Below are surface energy, minimum direct gap and ionisation energy for 13 films with (11-20) faces. The values were computed with PBE, using GPAW.

| crystal | crystal structure | film | surface energy (J/m²) | minimum direct gap (eV) | ionisation energy (eV) |
|---|---|---|---|---|---|
| Zn2TeSe(11-20) | R3m | 6.3 Å | 0.27 | 1.74 | 5.5 |
| Cd3Te2Se(11-20) | P3m1 | 6.9 Å | 0.23 | 1.41 | 5.4 |
| ZnCdTe2(11-20) | R3m | 6.8 Å | 0.22 | 1.57 | 5.3 |
| RbYS2(11-20) | R-3m | 4.1 Å | 0.41 | 2.97 | 5.2 |
| InAuTe2(11-20) | R3m | 9.3 Å | 0.13 | 0.79 | 5.0 |
| In3Sb2P(11-20) | P3m1 | 9.1 Å | 0.34 | 0.79 | 4.8 |
| GeTe(11-20) | R3m | 8.4 Å | 0.21 | 0.81 | 4.8 |
| MgZnO2(11-20) | R-3m | 7.6 Å | 1.72 | 0.86 | 4.7 |
| Al2BiAs(11-20) | P3m1 | 8.6 Å | 0.34 | 1.19 | 4.7 |
| Si3GeSn2C4(11-20) | P3m1 | 3.4 Å | 0.84 | 0.90 | 4.7 |
| BaCd2TeC(11-20) | P3m1 | 6.6 Å | 0.34 | 0.75 | 4.1 |
| Zr2Rh2BiSb(11-20) | R3m | 9.0 Å | 1.42 | 0.23 | 4.0 |
| K4ZnP2(11-20) | R-3m | 8.5 Å | 0.31 | 0.28 | 2.8 |

Ionisation energy and minimum direct gap tend to rise together: where ionisation energy is higher, minimum direct gap is mostly larger. Compare InAuTe2(11-20) and Al2BiAs(11-20): ionisation energy 5.0 eV against 4.7 eV, minimum direct gap 0.79 eV against 1.19 eV. Here the higher ionisation energy comes with a minimum direct gap that is smaller.